## Density of states near the Fermi level, maximum shift of a host atom, defect formation energy and outward shift of the neighbours in a set of tungsten vacancies in crystals that contain carbon

For this part of the report we calculated the density of states near the Fermi level, maximum shift of a host atom, defect formation energy and outward shift of the neighbours of 15 tungsten vacancies in crystals that contain carbon using PBEsol in the unnamed plane-wave code, and the results are collected in the table.

```
crystal    crystal structure                                                                                      defect  DOS within 0.4 eV of the Fermi level (states/eV per atom)  max. shift of a host atom (Å)  defect formation energy (eV)  mean outward shift of neighbours (Å)
V3Al2WC2                P3m1                                                                 W vacancy, cell of 31 atoms                                                        0.5                           0.09                         2.174                                 -0.09
WMoC                P2_12_12                                                                 W vacancy, cell of 23 atoms                                                        0.5                           0.13                         2.556                                 -0.07
W2C                     Pbcn                                                                 W vacancy, cell of 23 atoms                                                        0.4                           0.13                         2.180                                 -0.07
Ti4Al2WC3                R3m                                                                 W vacancy, cell of 39 atoms                                                        0.4                           0.07                         3.072                                 -0.02
Zr2W2C3                  R3m                                                   W vacancy (site 1 of 2), cell of 27 atoms                                                        0.4                           0.19                         3.812                                  0.02
TaWC                    P3m1                                                                 W vacancy, cell of 26 atoms                                                        0.4                           0.09                         3.515                                  0.05
Nb2WCN2                 Amm2                                                                 W vacancy, cell of 29 atoms                                                        0.3                           0.14                         2.016                                  0.12
NbW2Mo2C5               P3m1                                                   W vacancy (site 2 of 2), cell of 39 atoms                                                        0.3                           0.13                         6.284                                  0.10
CrW3C2N2                Fmm2  W vacancy (next to 4 C and 2 N), −2.4% biaxial strain in the (001) plane, cell of 23 atoms                                                        0.3                           0.10                         3.748                                  0.01
WSiC2                 P6_3mc                                                                 W vacancy, cell of 31 atoms                                                        0.3                           0.11                         2.622                                  0.10
Hf3W3C5                   Cm                                                   W vacancy (site 2 of 2), cell of 32 atoms                                                        0.3                           0.11                         3.525                                  0.03
TaW2Mo2C5               P3m1                                                   W vacancy (site 1 of 2), cell of 39 atoms                                                        0.3                           0.13                         6.375                                  0.10
WMoC2                   Pmm2                                                                 W vacancy, cell of 31 atoms                                                        0.3                           0.11                         6.647                                  0.10
NbWSi2C4                P3m1                                                                 W vacancy, cell of 31 atoms                                                        0.3                           0.14                         2.607                                  0.10
NbW2CN2                   C2                                                                 W vacancy, cell of 23 atoms                                                        0.2                           0.14                         1.844                                  0.11
```

Of all the crystals in the table, the W vacancy in Nb2WCN2 has the largest outward shift of the neighbours (0.12 Å) and the W vacancy in V3Al2WC2 the smallest (-0.09 Å). When we compare the outward shift of the neighbours with the density of states near the Fermi level, we see that a larger outward shift of the neighbours usually comes with a lower density of states near the Fermi level. The W vacancy in TaWC and the W vacancy in CrW3C2N2 depart from this pattern. The outward shift of the neighbours is larger for the W vacancy in TaWC (0.05 Å) than for the W vacancy in CrW3C2N2 (0.01 Å), yet the density of states near the Fermi level of the W vacancy in TaWC, at 0.4 states/eV per atom, is higher than the 0.3 states/eV per atom found for the W vacancy in CrW3C2N2. We split the table into the 4 crystals that contain niobium and the others. The mean outward shift of the neighbours is 0.11 Å for the first group and 0.01 Å for the second.

The defect energies are for neutral defects, where atoms are exchanged with the pure elements.